We computed the mean nearest-neighbour distance, net spin moment per atom and work function of 9 films that contain cobalt at the PBE level in the unnamed plane-wave code, and the table gathers the values.

| crystal | crystal structure | film | mean nearest-neighbour distance (Å) | net moment per atom (μB) | work function (eV) |
|---|---|---|---|---|---|
| TiAl2CoPt2(010) | Amm2 | 3.9 Å | 2.36 | 0.0 | 3.9 |
| Fe4Co(110) | I4/m | 13.5 Å | 2.44 | 2.5 | 4.0 |
| Fe3CoB2(110) | Fmm2 | 5.4 Å | 2.06 | 1.3 | 4.3 |
| Co2Ni3Cu2(11-20) | R3m | 5.0 Å | 2.40 | 0.8 | 4.4 |
| CrCo2Si(110) | Heusler | 4.0 Å | 2.37 | 0.6 | 4.6 |
| CoRh(10-10) | R-3m | 6.1 Å | 2.50 | 1.3 | 4.6 |
| Fe6CoPd(010) | – | 8 Å, Pd at the surface | 2.43 | 2.2 | 4.9 |
| CoAu(110) | P4/mmm | 3.9 Å | 2.49 | 1.0 | 5.1 |
| Co2Pt3Ir(11-20) | – | 8 Å, Ir at the surface | 2.58 | 0.9 | 5.1 |

As a rule, though not a strict one, the work function increases along with the mean nearest-neighbour distance. One exception is given by Fe4Co(110) and CrCo2Si(110): the mean nearest-neighbour distance is larger for Fe4Co(110) (2.44 Å) than for CrCo2Si(110) (2.37 Å), while the work function is smaller for Fe4Co(110) (4.0 eV) than for CrCo2Si(110) (4.6 eV). Fe4Co(110) and Fe6CoPd(010) have almost the same mean nearest-neighbour distance (2.44 Å and 2.43 Å) but a clearly different work function: 4.0 eV against 4.9 eV.